This table gives calculated effective electron mass and band gap of 10 crystals with the rock-salt structure. The calculations were done with TASK in GPAW 26.7.0. Before these calculations, the structures were relaxed with PBEsol. The mean atomic masses were not computed but derived from the formulas.

| crystal | electron mass (mₑ) | band gap (eV) | mean atomic mass (u) |
|---|---|---|---|
| LiF | 0.9 | 12.902 | 13 |
| NaF | 0.6 | 10.351 | 21 |
| KF | 0.6 | 10.067 | 29 |
| RbF | 0.5 | 9.302 | 52 |
| CsF | 0.6 | 7.997 | 76 |
| MgS | 0.4 | 5.133 | 28 |
| SrS | 0.4 | 3.937 | 60 |
| BaSe | 0.4 | 3.353 | 108 |
| CaSe | 0.4 | 3.336 | 60 |
| PbS | 0.2 | 1.260 | 120 |

Most crystals with a larger effective electron mass also have a larger band gap, with some exceptions. CsF and RbF go against this. CsF has the larger effective electron mass (0.6 mₑ against 0.5 mₑ), yet its band gap, 7.997 eV, is smaller than that of RbF, 9.302 eV. A mean band gap of 10.124 eV holds for the 5 crystals that contain fluorine. The rest average 3.404 eV.